Calculated distance to the site's neighbours, change in volume per atom and maximum gap near the Fermi level of fluorine-doped crystals

In the table that follows, each of 15 fluorine-doped crystals is listed with its distance to the site's neighbours, change in volume per atom and maximum gap near the Fermi level, as calculated in VASP with PBE.

```
crystal    crystal structure                                                               defect  mean distance to neighbours (Å)  change in volume (%)  max. gap near the Fermi level (eV)
Sr2CaO3                P-3m1  F-doped, −2.4% biaxial strain in the (0001) plane, cell of 24 atoms                           2.5781                 0.164                                3.16
ScTa2AlO8               Imm2                                            F-doped, cell of 36 atoms                           2.1835                 0.550                                2.74
Si2C3                  I-4m2                                            F-doped, cell of 50 atoms                           2.1542                 0.568                                1.30
Mn3Cd2O8              P6_3mc                                            F-doped, cell of 26 atoms                           2.1404                 1.360                                0.61
MgZn2CdO4               P3m1                                            F-doped, cell of 32 atoms                           2.2254                 1.712                                0.30
GaInCdO4                Imma                                            F-doped, cell of 28 atoms                           2.3432                 1.850                                0.82
Ca4Al6O13              I-43m                                            F-doped, cell of 46 atoms                           2.5455                 1.892                                3.47
LiO                 P6_3/mmc                                            F-doped, cell of 32 atoms                           1.9679                 2.235                                2.09
MgZnO2                  R-3m                                            F-doped, cell of 32 atoms                           2.2808                 2.632                                1.65
Al2O3                   R-3c                                            F-doped, cell of 40 atoms                           2.0960                 2.637                                5.30
HfSn3O8                 Pmmm                                            F-doped, cell of 24 atoms                           2.2198                 2.816                                0.89
Ag4SO                  P-43m                                            F-doped, cell of 24 atoms                           2.2778                 3.182                                0.30
Mg5ZnO6                 P2/m                                            F-doped, cell of 24 atoms                           2.2567                 4.174                                2.84
MgSiO3                   R3c                                            F-doped, cell of 40 atoms                           2.0994                 4.543                                3.16
SiSn3O8                  R-3                                            F-doped, cell of 24 atoms                           2.2350                 7.008                                0.25
```

Of all the crystals in the table, F-doped Sr2CaO3 has the largest distance to the site's neighbours, 2.5781 Å, and F-doped LiO the smallest, 1.9679 Å. Sorting the crystals by distance to the site's neighbours leaves the change in volume per atom scattered, so within this table the two are not clearly related. Although the distance to the site's neighbours of F-doped HfSn3O8 (2.2198 Å) is close to that of F-doped SiSn3O8 (2.2350 Å), the two crystals differ clearly in change in volume per atom, with 2.816 % and 7.008 %.